# Calculated shear modulus, Poisson's ratio and maximum zone-centre phonon frequency without LO shift for crystals that contain sulfur

The table lists the shear modulus, Poisson's ratio and maximum zone-centre phonon frequency without LO shift of 13 crystals that contain sulfur, calculated with SevenNet-0 in SevenNet 0.13.0.

```
crystal,structure,shear modulus (GPa),Poisson's ratio,"max. phonon at Γ, no LO shift (cm⁻¹)"
Hg5Se2S3,Cm,11.0,0.3866,256.5
Cd4Te2SeS,Pm,10.0,0.3754,225.6
La4TeSO4,Cmmm,19.4,0.3721,482.7
Zn2Cd2SeS3,P3m1,17.4,0.3619,299.2
Al2Tl2SO3,R-3m,23.2,0.3487,984.3
Mg3HgS4,P3m1,18.3,0.3392,341.5
Sn2Te2SeS,C2/m,8.0,0.3332,226.3
Zn3Se2S,I-4m2,24.5,0.3263,263.3
BaPbS2,R-3m,21.5,0.3022,229.7
MoSn3TeS7,R3m,13.4,0.3019,290.8
GePb3S4,P4/mmm,26.3,0.2653,254.5
Mg3SO2,P-3m1,53.2,0.2647,487.4
Ge4Te2SeS,C2/m,36.2,0.2488,163.4
```

The Poisson's ratio mostly decreases as the shear modulus increases. Al2Tl2SO3 departs from this trend. Its shear modulus is higher than that of MoSn3TeS7 (23.2 GPa against 13.4 GPa), yet its Poisson's ratio is higher (0.3487 against 0.3019). The comparison of La4TeSO4 with Sn2Te2SeS gives another counterexample. Of the two, La4TeSO4 has the higher shear modulus, 19.4 GPa against 8.0 GPa. Its Poisson's ratio, however, is higher than that of Sn2Te2SeS, 0.3721 against 0.3332. The highest Poisson's ratio in the set belongs to Hg5Se2S3, at 0.3866, while Ge4Te2SeS has the lowest Poisson's ratio, at 0.2488.